### Table of formation energy and volume per atom for crystals that contain nitrogen

The table lists the formation energy and volume per atom of 17 crystals that contain nitrogen, calculated with MACE-MPA-0 in MACE.

```
crystal            formation energy (eV/atom)  volume per atom (Å³)
VN (WC type)                            -0.99                  8.75
GdYN2 (P4/mmm)                          -1.69                 15.20
ZrRu3N4 (Cmmm)                           0.07                 10.49
Zr3HfNbN5 (Imm2)                        -1.62                 11.89
MoSnBr2N2 (P-6m2)                       -0.04                 22.44
HfTi3N4 (P4/mmm)                        -1.78                 10.23
ScIn6BN8 (P-42m)                        -0.17                 14.16
NbVN2 (P-6m2)                           -0.93                  9.86
YInN2 (I4_1/amd)                        -0.73                 13.95
TaCuN2 (R-3m)                           -0.61                 12.73
Sc3AlGa2N6 (Cm)                         -1.22                 12.78
ZrHfTiN3 (Imm2)                         -1.75                 11.27
LuN (rock salt)                         -1.92                 13.31
Hf3CN (R32)                             -1.16                 14.37
RuMo2N3 (Cmc2_1)                        -0.09                  9.82
HfNbVN3 (I4mm)                          -1.29                 10.72
Al3AsN2 (P3m1)                          -0.89                 13.99
```

Of all entries, the largest volume per atom belongs to MoSnBr2N2 (22.44 Å³) and the smallest volume per atom to VN (8.75 Å³). Knowing the formation energy of one of these crystals gives little indication of its volume per atom. Of the entries, 3 contain vanadium. Their volume per atom averages 9.78 Å³, against 13.33 Å³ for the others.